Computed elastic constant C44, volume per atom and density of crystals of the Cu3Au type

This page collects 13 crystals of the Cu3Au type together with their elastic constant C44, volume per atom and density, which we calculated with optB88-vdW using VASP 6.6.1.

```
crystal  C44 (GPa)  volume per atom (Å³)  density (g/cm³)
YPb3         18.93                29.035           10.159
YSn3         25.57                26.342            7.013
YIn3         25.31                25.005            7.195
YGa3         35.35                19.560            6.326
YAl3         54.85                19.420            3.631
AgAu3        32.13                17.832           16.267
MgAg3        43.51                17.702            8.159
CuAu3        35.18                16.582           16.384
NbIr3       235.40                15.255           18.221
TaIr3       244.60                15.200           20.692
FeIr3       187.11                14.082           18.646
TiCu3        51.33                13.474            7.348
Fe3As        67.60                12.520            8.040
```

TaIr3 shows the highest elastic constant C44 in this set, 244.60 GPa, and YPb3 the lowest, 18.93 GPa. There is a general tendency for the volume per atom to be smaller in crystals whose elastic constant C44 is higher, with some exceptions. YAl3 and CuAu3 break the pattern: YAl3 has the higher elastic constant C44 of the two (54.85 GPa versus 35.18 GPa), and still its volume per atom (19.420 Å³) is larger than that of CuAu3 (16.582 Å³). The 3 crystals that contain iridium have a mean elastic constant C44 of 222.37 GPa, while the others average 38.98 GPa.